For 11 ruthenium-doped crystals, the maximum gap near the Fermi level and change in volume per atom listed in the table are results of calculations carried out with the unnamed plane-wave code at the r2SCAN+rVV10 level.

| crystal | crystal structure | defect | max. gap near the Fermi level (eV) | change in volume (%) |
|---|---|---|---|---|
| GeSb2Te4 | R3m | Ru-doped, cell of 28 atoms | 0.2 | -3.3 |
| ZnS | P6_3mc | Ru-doped, cell of 32 atoms | 0.3 | 0.1 |
| InN | wurtzite | Ru-doped, cell of 48 atoms | 0.3 | -0.4 |
| GaCuSe2 | I-42d | Ru-doped, cell of 40 atoms | 0.4 | 0.8 |
| PbSe | rock salt | Ru-doped, cell of 54 atoms | 0.5 | -1.8 |
| Cu2ZnSnS4 | I-4 | Ru-doped, cell of 32 atoms | 0.5 | -2.3 |
| LiLa2FeO6 | R-3 | Ru-doped, cell of 40 atoms | 0.8 | 2.0 |
| SnS2 | CdI2 type | Ru-doped, cell of 27 atoms | 1.0 | -2.2 |
| Zr2AuIrSn2 | R3m | Ru-doped, cell of 24 atoms | 1.3 | 0.0 |
| LaNbO4 | I4_1/a | Ru-doped, cell of 48 atoms | 1.5 | 0.0 |
| CaF2 | fluorite | Ru-doped, cell of 24 atoms | 1.9 | -0.1 |

The largest maximum gap near the Fermi level in the set belongs to Ru-doped CaF2 (1.9 eV), and the smallest to Ru-doped GeSb2Te4 (0.2 eV). Across the table, the maximum gap near the Fermi level and the change in volume per atom appear largely unrelated.